Crystals of three elements: minimum direct gap and volume per atom

We calculated the minimum direct gap and volume per atom of 11 crystals of three elements with PBEsol, using VASP, and list them in the table.

| crystal | minimum direct gap (eV) | volume per atom (Å³) |
|---|---|---|
| GaAlP2 (P2/m) | 0.6 | 20.6 |
| ThZr2O6 (C2/m) | 4.6 | 14.5 |
| Ga2PbTe4 (Cccm) | 0.7 | 30.9 |
| CaWSe4 (I4_1/a) | 0.4 | 26.9 |
| LaNbO4 (P2_1) | 3.5 | 12.9 |
| PbH2O2 (Cm) | 2.5 | 11.7 |
| CsCaH3 (cubic perovskite) | 2.9 | 18.8 |
| KTcS4 (I4_1/a) | 0.5 | 27.3 |
| Na2Be3S4 (P-6m2) | 2.3 | 19.9 |
| Cd5HgTe6 (Cm) | 0.4 | 34.3 |
| B3Sb2As (I-4m2) | 0.7 | 16.5 |

At 34.3 Å³, the volume per atom of Cd5HgTe6 is the largest in the table. At the other end stands PbH2O2, whose volume per atom of 11.7 Å³ is the smallest. The volume per atom and the minimum direct gap largely run against each other: a larger volume per atom usually comes with a smaller minimum direct gap. Not every pair fits, however. Compared with PbH2O2, ThZr2O6 has the larger volume per atom, 14.5 Å³ against 11.7 Å³, and still its minimum direct gap of 4.6 eV is larger than the 2.5 eV of PbH2O2. Ga2PbTe4 and CaWSe4 likewise break the trend: Ga2PbTe4 has the larger volume per atom (30.9 Å³ against 26.9 Å³), yet its minimum direct gap of 0.7 eV is larger than the 0.4 eV found for CaWSe4. Averaged over the 3 crystals that contain oxygen, the volume per atom comes to 13.0 Å³. For the remaining crystals the mean is 24.4 Å³.